**Crystals of space group P-4m2: band gaps**

What follows is a table of 8 crystals of space group P-4m2. The band gaps in it were calculated at the PBE level with CP2K. The crystal structures were relaxed beforehand with PBEsol, not with the method used for these values. Keep in mind that the mean atomic mass comes from the formula, not from the calculations.

```
crystal        mean atomic mass (u)  band gap (eV)
KCuWN2                           63            0.0
HfSn3Se8                         97            0.0
GaAu2Sn2Bi                      152            0.0
Nb5VPt2                         113            0.0
Ti2Pt2SnPb                      135            0.8
Ti3GeO8                          29            2.1
Zr2HfTiO8                        45            2.3
Li4Ti2SiGeO10                    21            3.5
```

The mean band gap is 2.6 eV for the 3 crystals that contain oxygen and 0.2 eV for all the others. Looking down the columns, crystals with a larger band gap usually show a lower mean atomic mass. Compare Ti2Pt2SnPb with KCuWN2. Although Ti2Pt2SnPb has the larger band gap, 0.8 eV against 0.0 eV, its mean atomic mass of 135 u is higher than that of KCuWN2, 63 u. One thing to watch: band gaps from PBE usually fall short of measured ones. A word of caution: this kind of calculation says nothing about whether each crystal can actually be made, and some are known only on paper.